# Debye temperature, longitudinal speed of sound and Poisson's ratio for a set of crystals that contain sulfur

For 11 crystals that contain sulfur, the Debye temperature, longitudinal speed of sound and Poisson's ratio below were calculated with PET-MAD-S 1.6+D3(BJ) in UPET. Unlike the other columns, the mean atomic mass comes from the formula, not from the calculations.

\begin{tabular}{lrrrrr}
\hline
crystal & structure & elastic Debye temperature (K) & mean atomic mass (u) & longitudinal speed of sound (km/s) & Poisson's ratio \\
\hline
Al4Cu4TeSe3S4 & P1 & 323.2 & 53 & 5.1 & 0.32 \\
Ca4SeS3 & Pm-3m & 422.9 & 42 & 6.1 & 0.22 \\
IrPS & Pmn2\_1 & 466.2 & 85 & 6.1 & 0.26 \\
Zn2Cd4Te5S & P1 & 184.4 & 104 & 3.4 & 0.33 \\
ZrHf3Si4S4 & I4mm & 459.8 & 72 & 5.9 & 0.22 \\
Mg6Te4SeS & C222 & 222.8 & 64 & 4.2 & 0.34 \\
Hg3SeS2 & P3m1 & 141.0 & 124 & 3.0 & 0.40 \\
CaS & rock salt & 468.5 & 36 & 6.7 & 0.22 \\
Rb2B2SeS5 & P2\_1 & 216.9 & 43 & 3.4 & 0.29 \\
Zn2SeS & P-4m2 & 311.8 & 60 & 4.8 & 0.30 \\
Rb4B4Se5S7 & P1 & 197.4 & 50 & 3.2 & 0.30 \\
\hline
\end{tabular}

Where the longitudinal speed of sound is higher, the Debye temperature tends to be higher as well. Compare Ca4SeS3 and ZrHf3Si4S4: Ca4SeS3 has the higher longitudinal speed of sound (6.1 km/s, 5.9 km/s), but the lower Debye temperature (422.9 K, 459.8 K). Of these, CaS has the highest longitudinal speed of sound (6.7 km/s) and Hg3SeS2 the lowest longitudinal speed of sound (3.0 km/s).